**Outward shift of the neighbours and maximum shift of a host atom in gold vacancies**

Listed here are 15 gold vacancies with their outward shift of the neighbours and maximum shift of a host atom, as calculated with r2SCAN in the unnamed plane-wave code.

```
crystal     crystal structure                                        defect  mean outward shift of neighbours (Å)  max. shift of a host atom (Å)
AuSn4                    C2/c                  Au vacancy, cell of 29 atoms                                -0.179                          0.272
ThAl2Au2               P4/nmm    Au vacancy (4-fold site), cell of 29 atoms                                -0.142                          0.144
BaCaAu2Sb2              P-3m1                  Au vacancy, cell of 23 atoms                                -0.110                          0.132
CuAu5Sn6                  R-3    Au vacancy (site 3 of 3), cell of 23 atoms                                -0.097                          0.181
Tl2Au                  I4/mcm                  Au vacancy, cell of 23 atoms                                -0.085                          0.088
InAu7O4                  C2/m    Au vacancy (site 4 of 4), cell of 35 atoms                                -0.071                          0.115
AgAu7                   Fm-3m  Au vacancy (next to 12 Au), cell of 31 atoms                                -0.063                          0.063
AuPt                   P4/mmm                  Au vacancy, cell of 31 atoms                                -0.061                          0.105
BaAu5                  P6/mmm    Au vacancy (6-fold site), cell of 35 atoms                                -0.058                          0.126
In4Au                  I4/mmm                  Au vacancy, cell of 24 atoms                                -0.047                          0.374
Ca2AgAuSb4              P-4m2                  Au vacancy, cell of 31 atoms                                -0.046                          0.105
Th3Au4                    R-3    Au vacancy (site 3 of 3), cell of 27 atoms                                -0.035                          0.391
Cd8Au5                  I-43m   Au vacancy (12-fold site), cell of 25 atoms                                -0.003                          0.609
AuO                      C2/c    Au vacancy (next to 2 O), cell of 31 atoms                                 0.008                          0.073
K2AuBr4                P4/mmm                  Au vacancy, cell of 27 atoms                                 0.400                          0.400
```

Knowing the maximum shift of a host atom of a crystal in this table tells little about its outward shift of the neighbours. The maximum shift of a host atom ranges from 0.063 Å for the Au vacancy in AgAu7 to 0.609 Å for the Au vacancy in Cd8Au5.